Crystals that contain aluminium: calculated effective hole mass and volume per atom

Collected here are the effective hole mass and volume per atom of 13 crystals that contain aluminium. None of the values is taken from experiment, since each was obtained in an r2SCAN calculation with VASP 6.6.1.

```
crystal,structure,hole mass (mₑ),volume per atom (Å³)
AlIn3SbAsP2,Cm,0.167,27.11
Al3GaSb3P,R3m,0.213,26.89
Al3SbAsP,Pmm2,0.319,24.04
Al4In2As3P3,Cm,0.276,23.29
AlCdPS,R3m,0.375,22.48
AlGa3As3P,Cm,0.185,22.13
HfAlAu,half-Heusler,0.939,20.23
Y2AlN3,Immm,0.444,12.73
Hf2Al2O7,C2/m,1.636,12.16
LaTiAlPbO6,P4_2/mmc,0.895,11.54
ScAlSi2O7,C2,2.494,10.45
TaNbAl2O8,Cmmm,1.633,10.32
Sc4Al3N7,R-3m,0.452,10.08
```

On the whole, the volume per atom is smaller where the effective hole mass is larger, even if not every pair of crystals follows this pattern. An exception to the trend appears when Hf2Al2O7 is compared with Sc4Al3N7. The effective hole mass of Hf2Al2O7, 1.636 mₑ, is larger than that of Sc4Al3N7, 0.452 mₑ, and still its volume per atom is larger, 12.16 Å³ against 10.08 Å³. The same kind of deviation also occurs for Al3SbAsP relative to AlGa3As3P, where a larger effective hole mass (0.319 mₑ versus 0.185 mₑ) is accompanied by a volume per atom that is larger (24.04 Å³ versus 22.13 Å³). Within the table, ScAlSi2O7 has the largest effective hole mass, at 2.494 mₑ, while AlIn3SbAsP2 has the smallest, at 0.167 mₑ. If only the 4 crystals that contain oxygen are considered, the average effective hole mass is 1.665 mₑ, whereas the other crystals give an average of 0.374 mₑ.